# Films that contain phosphorus: calculated ionisation energy, electron affinity and band gap

The table lists the ionisation energy, electron affinity and band gap of 11 films that contain phosphorus, as calculated with LDA in CP2K. All calculations use crystal structures that had previously been relaxed with PBEsol.

```json
[
  {"crystal": "AlGa2As2P(11-20)", "crystal structure": "P3m1", "film": "5.9 Å", "ionisation energy (eV)": 5.330, "electron affinity (eV)": 5.1, "band gap (eV)": 0.253},
  {"crystal": "In6PN5(10-10)", "crystal structure": "P31m", "film": "16.4 Å", "ionisation energy (eV)": 5.355, "electron affinity (eV)": 5.1, "band gap (eV)": 0.259},
  {"crystal": "AlB3As2P2(010)", "crystal structure": "Cm", "film": "6.8 Å", "ionisation energy (eV)": 5.306, "electron affinity (eV)": 4.9, "band gap (eV)": 0.385},
  {"crystal": "Ga2In3As2P3(11-20)", "crystal structure": "R3m", "film": "6.1 Å", "ionisation energy (eV)": 5.269, "electron affinity (eV)": 4.9, "band gap (eV)": 0.387},
  {"crystal": "B2PN(11-20)", "crystal structure": "P3m1", "film": "5.8 Å", "ionisation energy (eV)": 5.497, "electron affinity (eV)": 4.7, "band gap (eV)": 0.802},
  {"crystal": "Al4AsP3(11-20)", "crystal structure": "R3m", "film": "9.8 Å", "ionisation energy (eV)": 5.684, "electron affinity (eV)": 4.8, "band gap (eV)": 0.837},
  {"crystal": "Al2PN(11-20)", "crystal structure": "P3m1", "film": "8.6 Å", "ionisation energy (eV)": 5.143, "electron affinity (eV)": 4.1, "band gap (eV)": 1.042},
  {"crystal": "GaInSbP(11-20)", "crystal structure": "P3m1", "film": "8.4 Å", "ionisation energy (eV)": 5.128, "electron affinity (eV)": 4.0, "band gap (eV)": 1.079},
  {"crystal": "GaIn2As2P(11-20)", "crystal structure": "P3m1", "film": "4.2 Å", "ionisation energy (eV)": 5.355, "electron affinity (eV)": 3.8, "band gap (eV)": 1.571},
  {"crystal": "Ga5As2P3(11-20)", "crystal structure": "R3m", "film": "3.9 Å", "ionisation energy (eV)": 5.524, "electron affinity (eV)": 3.9, "band gap (eV)": 1.634},
  {"crystal": "AlGa3As3P(11-20)", "crystal structure": "R3m", "film": "4.0 Å", "ionisation energy (eV)": 5.485, "electron affinity (eV)": 3.8, "band gap (eV)": 1.649}
]
```

On the whole, a larger electron affinity goes together with a smaller band gap in this table. The tendency does not hold for every pair. For Al4AsP3(11-20), the electron affinity is larger than for B2PN(11-20) (4.8 eV and 4.7 eV), but the band gap is larger (0.837 eV and 0.802 eV). Among these crystals, the band gap of AlGa3As3P(11-20) is the largest, at 1.649 eV. That of AlGa2As2P(11-20) is the smallest, at 0.253 eV.